### Films with (111) faces: electron affinity, band gap and ionisation energy

This table contains 19 films with (111) faces. Their electron affinity, band gap and ionisation energy were not taken from experiment but calculated with HSE06@PBE in GPAW. Relaxed structures from r2SCAN served as input for the calculations reported here.

```
crystal	crystal structure	film	electron affinity (eV)	band gap (eV)	ionisation energy (eV)
Ca2Si(111)	antifluorite	4.1 Å	1.956	0.98	2.9
Mg2Ge(111)	antifluorite	3.7 Å	2.590	1.22	3.8
Cs2PtI6(111)	Fm-3m	13.0 Å	4.488	1.53	6.0
Si(111)	diamond	12.6 Å, H-capped	3.506	1.57	5.1
Mg3P2(111)	Pn-3m	13.8 Å	2.563	2.06	4.6
K2PtBr6(111)	Fm-3m	18.3 Å	4.798	2.23	7.0
Rb2S(111)	antifluorite	9.0 Å	1.027	2.63	3.7
K2S(111)	antifluorite	4.2 Å	1.135	2.70	3.8
K2Te(111)	antifluorite	14.3 Å	1.292	2.75	4.0
Cs2SeBr6(111)	Fm-3m	6.2 Å	3.792	3.00	6.8
Cs2ZrI6(111)	Fm-3m	20.0 Å	3.092	3.09	6.2
C(111)	diamond	10.3 Å, H-capped	0.678	3.44	4.1
Li2Se(111)	antifluorite	17.4 Å	1.132	3.99	5.1
Cs2SnCl6(111)	Fm-3m	18.6 Å	3.657	4.15	7.8
Li2O(111)	antifluorite	13.2 Å	0.887	4.32	5.2
CdF2(111)	fluorite	12.5 Å	4.689	5.21	9.9
BaCl2(111)	fluorite	4.2 Å	1.671	6.35	8.0
SrF2(111)	fluorite	9.9 Å	1.095	8.40	9.5
CaF2(111)	fluorite	15.7 Å	1.070	8.79	9.9
```

The band gap and the ionisation energy largely increase together: the higher the ionisation energy, the larger the band gap in most cases. One deviation is found for Cs2PtI6(111) and K2Te(111). The ionisation energy is 6.0 eV for Cs2PtI6(111) and 4.0 eV for K2Te(111), while the band gap is 1.53 eV and 2.75 eV, so the band gap of Cs2PtI6(111) is smaller despite its higher ionisation energy. The largest band gap in the table is found for CaF2(111) (8.79 eV), the smallest for Ca2Si(111) (0.98 eV). Averaged over the 3 crystals that contain fluorine, the band gap is 7.47 eV. For the other crystals the average is 2.88 eV.